The table below lists the mean nearest-neighbour distance and Young's modulus of 11 crystals that contain silicon, as calculated with PBEsol in VASP 6.6.1.

```
crystal     structure  mean nearest-neighbour distance (Å)  Young's modulus (GPa)
Ti3NbSi4         Pmmm                               2.5877                    122
Ru2SiGe        P4/mmm                               2.5461                    270
SiSn            P-3m1                               2.5329                     52
Si3GeSn2        I-4m2                               2.5118                    105
Si3Pb           P-4m2                               2.4523                     95
Ga2CdSiAs4      I-42m                               2.4207                     95
NiRu3Si8        Pm-3m                               2.3408                     57
LiSiBSe4          I-4                               2.1671                     49
HfSiO4           Cmmm                               1.8479                    352
Si2GePbO8        C2/m                               1.8342                    313
MgSiO3             Cm                               1.7443                    100
```

The table offers no clear connection between the Young's modulus of a crystal and its mean nearest-neighbour distance. Of the crystals listed, Ti3NbSi4 has the largest mean nearest-neighbour distance, at 2.5877 Å, and MgSiO3 the smallest mean nearest-neighbour distance, at 1.7443 Å.